## Elastic constant C12, density of states near the Fermi level and Debye temperature of elemental crystals

CP2K calculations with rev-vdW-DF2 give the elastic constant C12, density of states near the Fermi level and Debye temperature of the 13 elemental crystals listed here.

```json
[
  {"crystal": "Ge", "structure": "diamond", "C12 (GPa)": 36, "DOS within 0.2 eV of the Fermi level (states/eV per atom)": 0.034, "elastic Debye temperature (K)": 327},
  {"crystal": "Sn", "structure": "diamond", "C12 (GPa)": 24, "DOS within 0.2 eV of the Fermi level (states/eV per atom)": 0.089, "elastic Debye temperature (K)": 190},
  {"crystal": "Au", "structure": "fcc", "C12 (GPa)": 152, "DOS within 0.2 eV of the Fermi level (states/eV per atom)": 0.291, "elastic Debye temperature (K)": 142},
  {"crystal": "Cu", "structure": "fcc", "C12 (GPa)": 130, "DOS within 0.2 eV of the Fermi level (states/eV per atom)": 0.304, "elastic Debye temperature (K)": 355},
  {"crystal": "Al", "structure": "fcc", "C12 (GPa)": 58, "DOS within 0.2 eV of the Fermi level (states/eV per atom)": 0.387, "elastic Debye temperature (K)": 411},
  {"crystal": "W", "structure": "bcc", "C12 (GPa)": 201, "DOS within 0.2 eV of the Fermi level (states/eV per atom)": 0.467, "elastic Debye temperature (K)": 375},
  {"crystal": "Mo", "structure": "bcc", "C12 (GPa)": 163, "DOS within 0.2 eV of the Fermi level (states/eV per atom)": 0.638, "elastic Debye temperature (K)": 455},
  {"crystal": "Re", "structure": "fcc", "C12 (GPa)": 281, "DOS within 0.2 eV of the Fermi level (states/eV per atom)": 0.859, "elastic Debye temperature (K)": 409},
  {"crystal": "Tc", "structure": "fcc", "C12 (GPa)": 238, "DOS within 0.2 eV of the Fermi level (states/eV per atom)": 1.108, "elastic Debye temperature (K)": 487},
  {"crystal": "Hf", "structure": "fcc", "C12 (GPa)": 85, "DOS within 0.2 eV of the Fermi level (states/eV per atom)": 1.465, "elastic Debye temperature (K)": 225},
  {"crystal": "Mn", "structure": "fcc", "C12 (GPa)": 234, "DOS within 0.2 eV of the Fermi level (states/eV per atom)": 1.491, "elastic Debye temperature (K)": 581},
  {"crystal": "Pt", "structure": "fcc", "C12 (GPa)": 230, "DOS within 0.2 eV of the Fermi level (states/eV per atom)": 1.847, "elastic Debye temperature (K)": 233},
  {"crystal": "Pd", "structure": "fcc", "C12 (GPa)": 164, "DOS within 0.2 eV of the Fermi level (states/eV per atom)": 2.273, "elastic Debye temperature (K)": 279}
]
```

Pd has the highest density of states near the Fermi level (2.273 states/eV per atom), Ge the lowest (0.034 states/eV per atom). Crystals with a higher density of states near the Fermi level mostly have a higher elastic constant C12 as well. Compared with Re, Pd has a higher density of states near the Fermi level, 2.273 states/eV per atom against 0.859 states/eV per atom, but a lower elastic constant C12, 164 GPa against 281 GPa. Crystals that have the fcc structure (9 in total) average 1.114 states/eV per atom in density of states near the Fermi level, the others 0.307 states/eV per atom.